The volume per atom and density of 7 crystals of space group C2/m were calculated with PBE in VASP 6.6.1, and the results are collected in the following table. No calculation is needed for the mean atomic mass, which follows from the composition given by the formula.

| crystal | volume per atom (Å³) | density (g/cm³) | mean atomic mass (u) |
|---|---|---|---|
| Zr3S2 | 19.37 | 5.8 | 67.56 |
| Ga2H | 14.39 | 5.4 | 46.82 |
| Br | 45.03 | 2.9 | 79.90 |
| Sr | 55.59 | 2.6 | 87.62 |
| Na4IN | 29.91 | 2.2 | 38.81 |
| P3C | 21.40 | 2.0 | 26.23 |
| NaH | 14.23 | 1.4 | 12.00 |

No crystal in the table exceeds the volume per atom of Sr (55.59 Å³), and none falls below that of NaH (14.23 Å³). Mean atomic mass and volume per atom are positively correlated in this set: crystals whose mean atomic mass is higher mostly have a larger volume per atom. This does not apply to every pair. Zr3S2 has a higher mean atomic mass than Na4IN (67.56 u and 38.81 u) and nevertheless a smaller volume per atom (19.37 Å³ and 29.91 Å³). A further deviation concerns Ga2H. Its mean atomic mass is higher than that of P3C (46.82 u against 26.23 u), but its volume per atom is nevertheless smaller, at 14.39 Å³ compared with 21.40 Å³ for P3C.